### Maximum shift of a host atom and outward shift of the neighbours for a set of point defects in crystals that contain indium

For 20 point defects in crystals that contain indium, the maximum shift of a host atom and outward shift of the neighbours given below were obtained from MACE-MPA-0 calculations carried out in MACE 0.3.16.

| crystal | crystal structure | defect | max. shift of a host atom (Å) | mean outward shift of neighbours (Å) |
|---|---|---|---|---|
| InP | zinc blende | In vacancy, cell of 31 atoms | 0.2 | -0.177 |
| InTe | rock salt | In vacancy, cell of 31 atoms | 0.1 | 0.124 |
| ScInN2 | Pmm2 | In vacancy (site 3 of 3), cell of 23 atoms | 0.2 | 0.135 |
| Y2ScInN4 | R3m | Y-on-In antisite, cell of 32 atoms | 0.1 | 0.026 |
| AlIn2AsP2 | P-3m1 | Al vacancy, cell of 23 atoms | 0.1 | 0.128 |
| AlInSbP | P-4m2 | In-on-Sb antisite, cell of 32 atoms | 0.1 | -0.005 |
| ScInCdO4 | Imma | In-on-Sc antisite, cell of 28 atoms | 0.1 | 0.058 |
| AlGaIn2P4 | Pmm2 | Ga vacancy, cell of 31 atoms | 0.1 | -0.098 |
| In3SbP2 | I-4m2 | Sb-on-P antisite, cell of 30 atoms | 0.2 | 0.203 |
| Ga4In2As3N3 | P3m1 | As-on-In antisite (3-fold site), cell of 36 atoms | 0.3 | -0.234 |
| Ca3InO | Pm-3m | In vacancy, cell of 34 atoms | 0.1 | 0.066 |
| Ga3InSb4 | P-4m2 | Sb-on-Ga antisite (site 1 of 2), cell of 32 atoms | 0.2 | 0.197 |
| AlInP2 | R3m | P-on-In antisite, cell of 28 atoms | 0.2 | -0.165 |
| AlGa4InP6 | P3m1 | Ga vacancy (site 1 of 4), cell of 35 atoms | 0.2 | -0.121 |
| AlIn5P6 | P-4m2 | In-on-P antisite (site 3 of 3), cell of 24 atoms | 0.2 | 0.190 |
| Ga2In2Sb3As | Cm | In-on-Ga antisite (next to 1 As and 3 Sb), cell of 32 atoms | 0.1 | 0.134 |
| Al3In4Sb7 | Cm | Sb vacancy (site 3 of 7), cell of 41 atoms | 3.0 | -0.732 |
| AlGaIn2S6 | R3 | Ga-on-In antisite (site 2 of 2), cell of 30 atoms | 0.1 | -0.099 |
| In4Sb3P | P-43m | In-on-Sb antisite, cell of 32 atoms | 0.1 | -0.029 |
| InBSbAs | P3m1 | Sb-on-As antisite, cell of 36 atoms | 0.2 | 0.181 |

The largest outward shift of the neighbours in the table belongs to the Sb-on-P antisite in In3SbP2 (0.203 Å), the smallest outward shift of the neighbours to the Sb vacancy in Al3In4Sb7 (-0.732 Å). Maximum shift of a host atom and outward shift of the neighbours do not appear to be related in any clear way here.